Table of bulk modulus and density for crystals of three elements

The bulk modulus and density given here for 12 crystals of three elements are results of PET-OMat-S calculations run in UPET. Unlike the other columns, the mean atomic mass is not calculated but taken from the formula.

| crystal | bulk modulus (GPa) | mean atomic mass (u) | density (g/cm³) |
|---|---|---|---|
| Al6SbP5 (P3m1) | 73 | 37 | 2.7 |
| CuAgBr2 (R3m) | 34 | 83 | 5.1 |
| FePdB2 (I-4m2) | 218 | 46 | 8.2 |
| Fe2Co3Pt (P-3m1) | 181 | 81 | 11.0 |
| Ag3SbTe4 (Pm-3m) | 56 | 119 | 7.4 |
| Ta3NbO8 (P2/m) | 236 | 64 | 8.8 |
| Al3CdPd2 (Fmm2) | 87 | 68 | 6.5 |
| HfTi2N3 (I4/mmm) | 257 | 53 | 8.4 |
| Zr2MnAl (Heusler) | 125 | 66 | 6.1 |
| Al4CuIr5 (P4/mmm) | 223 | 113 | 13.8 |
| Hf2W3Si10 (C2/m) | 172 | 79 | 9.0 |
| Co2CuAg (P2/m) | 146 | 72 | 9.3 |

Among these crystals, the bulk modulus is highest for HfTi2N3 (257 GPa) and lowest for CuAgBr2 (34 GPa). Crystals with a higher bulk modulus tend to have a higher density. HfTi2N3 and Fe2Co3Pt are one exception to this tendency: HfTi2N3 has the higher bulk modulus (257 GPa against 181 GPa), yet its density is lower (8.4 g/cm³ against 11.0 g/cm³). FePdB2 and Co2CuAg also depart from the tendency. Although FePdB2 has the higher bulk modulus of the two (218 GPa against 146 GPa), its density of 8.2 g/cm³ is lower than the 9.3 g/cm³ found for Co2CuAg. The 3 crystals that contain silver have a mean bulk modulus of 79 GPa. The others have a mean bulk modulus of 175 GPa.